The minimum direct gap and mean nearest-neighbour distance shown here for 10 films that contain magnesium were not measured but calculated, with PBEsol as implemented in VASP.

```json
[
  {"crystal": "Mg2Sn(111)", "crystal structure": "antifluorite", "film": "15.6 Å", "minimum direct gap (eV)": 0.92, "mean nearest-neighbour distance (Å)": 2.88},
  {"crystal": "Mg2Ge(111)", "crystal structure": "antifluorite", "film": "7.4 Å", "minimum direct gap (eV)": 0.78, "mean nearest-neighbour distance (Å)": 2.71},
  {"crystal": "MgSe(110)", "crystal structure": "zinc blende", "film": "6.3 Å", "minimum direct gap (eV)": 2.73, "mean nearest-neighbour distance (Å)": 2.52},
  {"crystal": "MgZnSe2(11-20)", "crystal structure": "P3m1", "film": "6.1 Å", "minimum direct gap (eV)": 2.49, "mean nearest-neighbour distance (Å)": 2.43},
  {"crystal": "Mg5ZnO6(100)", "crystal structure": "C2/m", "film": "19.0 Å", "minimum direct gap (eV)": 3.34, "mean nearest-neighbour distance (Å)": 2.10},
  {"crystal": "Mg3ZnSnO5(100)", "crystal structure": "–", "film": "9 Å, Sn at the surface", "minimum direct gap (eV)": 1.05, "mean nearest-neighbour distance (Å)": 2.02},
  {"crystal": "MgSnO3(001)", "crystal structure": "C2/m", "film": "12.0 Å", "minimum direct gap (eV)": 2.15, "mean nearest-neighbour distance (Å)": 1.97},
  {"crystal": "MgHgO2(11-20)", "crystal structure": "P3m1", "film": "5.1 Å", "minimum direct gap (eV)": 1.68, "mean nearest-neighbour distance (Å)": 1.95},
  {"crystal": "Ba2MgSO6(110)", "crystal structure": "Fm-3m", "film": "11.0 Å", "minimum direct gap (eV)": 1.25, "mean nearest-neighbour distance (Å)": 1.94},
  {"crystal": "MgGeN2(100)", "crystal structure": "Pna2_1", "film": "13.7 Å", "minimum direct gap (eV)": 1.49, "mean nearest-neighbour distance (Å)": 1.88}
]
```

Of the crystals in the table, Mg5ZnO6(100) had the largest minimum direct gap, at 3.34 eV, and Mg2Ge(111) the smallest, at 0.78 eV. Within this set of crystals, the minimum direct gap and the mean nearest-neighbour distance showed no clear connection.